For 9 crystals of space group I4/mcm, the maximum atomic spin moment, volume per atom and formation energy were calculated with PBE using VASP 6.6.1 and are given below. Mean atomic masses follow from the composition and are not outputs of the calculations.

```
crystal    mean atomic mass (u)  max. spin moment of an atom (μB)  volume per atom (Å³)  formation energy (eV/atom)
Hf4NiBi2                    170                              0.00                  22.6                       −0.27
CrCdF4                       40                              3.65                  13.4                       −2.21
Hf5Mn2Bi                    151                              0.88                  20.4                       −0.08
KIn2Ni4                      72                              0.00                  18.1                        0.02
KMn4Sn2                      71                              2.25                  20.0                        0.21
V4MoAs3                      66                              0.00                  14.3                       −0.34
Fe4CoGeC2                    47                              1.20                   9.7                        0.21
Mn5B2P                       41                              1.74                   9.7                       −0.47
Ti4NiBi2                     95                              0.00                  19.5                       −0.29
```

Averaged over the 3 crystals that contain nickel, the maximum atomic spin moment is 0.00 μB. The remaining crystals average 1.62 μB. A larger maximum atomic spin moment mostly goes with a lower mean atomic mass. Compared with V4MoAs3, Hf5Mn2Bi has a larger maximum atomic spin moment, 0.88 μB against 0.00 μB, and nevertheless a higher mean atomic mass, 151 u against 66 u.